Results for films with (110) faces: minimum direct gap, ionisation energy and electron affinity

We calculate the minimum direct gap, ionisation energy and electron affinity of 8 films with (110) faces with PBE+D4 in CP2K 2026.2, and the table below gives the results. We relax the crystal structures with PBEsol before these calculations.

\begin{tabular}{lrrrrr}
\hline
crystal & crystal structure & film & minimum direct gap (eV) & ionisation energy (eV) & electron affinity (eV) \\
\hline
NaCl(110) & rock salt & 15.8 Å & 4.34 & 6.27 & 1.934 \\
AlCuTe2(110) & I-42d & 4.2 Å & 1.80 & 5.44 & 3.664 \\
GaP(110) & zinc blende & 9.6 Å & 1.68 & 5.32 & 4.379 \\
InP(110) & zinc blende & 10.4 Å & 1.19 & 5.30 & 4.199 \\
AlSb(110) & zinc blende & 4.4 Å & 1.61 & 5.26 & 3.829 \\
ZnCdTe2(110) & I-42d & 8.9 Å & 1.72 & 4.89 & 3.177 \\
InAs(110) & zinc blende & 10.8 Å & 0.67 & 4.83 & 4.161 \\
GaB2As3(110) & Cmc2\_1 & 16.1 Å & 1.28 & 4.57 & 3.768 \\
\hline
\end{tabular}

Crystals with a larger minimum direct gap mostly have a higher ionisation energy as well. ZnCdTe2(110) and InP(110) go against this tendency. The minimum direct gap of ZnCdTe2(110) is larger (1.72 eV against 1.19 eV), yet its ionisation energy is lower (4.89 eV against 5.30 eV). NaCl(110) has the highest ionisation energy in the table, 6.27 eV, and GaB2As3(110) has the lowest ionisation energy, 4.57 eV.